Computed ionisation energy, band gap and electron affinity of films with (11-20) faces

Below are the ionisation energy, band gap and electron affinity of 13 films with (11-20) faces, all calculated with PBE+D3(BJ) in SIESTA.

| crystal | crystal structure | film | ionisation energy (eV) | band gap (eV) | electron affinity (eV) |
|---|---|---|---|---|---|
| RbLaCl4(11-20) | R-3m | 10.2 Å | 6.6 | 3.847 | 2.7 |
| MgCdSeS(11-20) | P3m1 | 12.5 Å | 6.2 | 2.271 | 3.9 |
| Cd2SeS(11-20) | P3m1 | 4.3 Å | 6.1 | 2.450 | 3.7 |
| CdZnS2(11-20) | R3m | 6.0 Å | 5.9 | 2.206 | 3.7 |
| ZnSe(11-20) | wurtzite | 11.9 Å | 5.8 | 2.093 | 3.7 |
| ZnCdO2(11-20) | R3m | 10.1 Å | 5.5 | 0.791 | 4.7 |
| KCaCO3F(11-20) | P-6m2 | 5.1 Å | 5.5 | 4.414 | 1.1 |
| Al2PN(11-20) | P3m1 | 6.9 Å | 5.2 | 1.609 | 3.6 |
| HgCdTe2(11-20) | R3m | 4.6 Å | 5.1 | 1.875 | 3.2 |
| In2AsP(11-20) | R3m | 6.4 Å | 4.9 | 0.608 | 4.3 |
| Li3As(11-20) | P6/mmm | 11.3 Å | 3.8 | 0.808 | 3.0 |
| LuCuIN(11-20) | P3m1 | 5.6 Å | 3.5 | 0.946 | 2.6 |
| CsRbH2(11-20) | R-3m | 6.6 Å | 2.6 | 1.850 | 0.7 |

- Crystals with a higher ionisation energy mostly have a larger band gap as well, though not in every case.
- Against this, ZnCdO2(11-20) has a higher ionisation energy than CsRbH2(11-20) (5.5 eV against 2.6 eV), while its band gap is smaller: 0.791 eV against 1.850 eV.
- Looking at band gap, KCaCO3F(11-20) comes out highest at 4.414 eV and In2AsP(11-20) lowest at 0.608 eV.